Here are 7 point defects in crystals that contain carbon with their maximum shift of a host atom, density of states near the Fermi level, outward shift of the neighbours and defect formation energy. Every value was computed with PBE, and the runs were done in Quantum ESPRESSO.

```
crystal	crystal structure	defect	max. shift of a host atom (Å)	DOS within 0.4 eV of the Fermi level (states/eV per atom)	mean outward shift of neighbours (Å)	defect formation energy (eV)
Nb2C	CdI2 type	Nb vacancy, cell of 26 atoms	0.09	0.555	0.1	3.748
ZrC	rock salt	C vacancy, cell of 31 atoms	0.08	0.227	0.1	1.117
Ta3NbC4	Cmmm	Nb vacancy, cell of 31 atoms	0.08	0.308	0.0	4.060
HfTa2NbC3	R3m	Nb-on-Ta antisite (6-fold site), cell of 28 atoms	0.01	0.416	0.0	0.110
Zr4CN3	R-3m	N-on-C antisite, cell of 32 atoms	0.02	0.290	0.0	-1.559
Ti4AlGeC2	P-6m2	Al vacancy, −1.2% biaxial strain in the (0001) plane, cell of 31 atoms	0.02	0.520	0.0	2.987
TiNbAlC	P-3m1	C-on-Al antisite, cell of 32 atoms	0.12	0.433	0.0	3.642
```

The C-on-Al antisite in TiNbAlC stands out with the largest maximum shift of a host atom in the table (0.12 Å), and the Nb-on-Ta antisite in HfTa2NbC3 has the smallest maximum shift of a host atom (0.01 Å). As a rule, though not without exceptions, a crystal with a higher defect formation energy in this table also has a larger maximum shift of a host atom. Compare the Nb vacancy in Ta3NbC4 with the C-on-Al antisite in TiNbAlC: the defect formation energy is higher for the Nb vacancy in Ta3NbC4 (4.060 eV against 3.642 eV), while the maximum shift of a host atom is smaller (0.08 Å against 0.12 Å). Defect energies are for neutral defects, with atoms exchanged with the pure elements.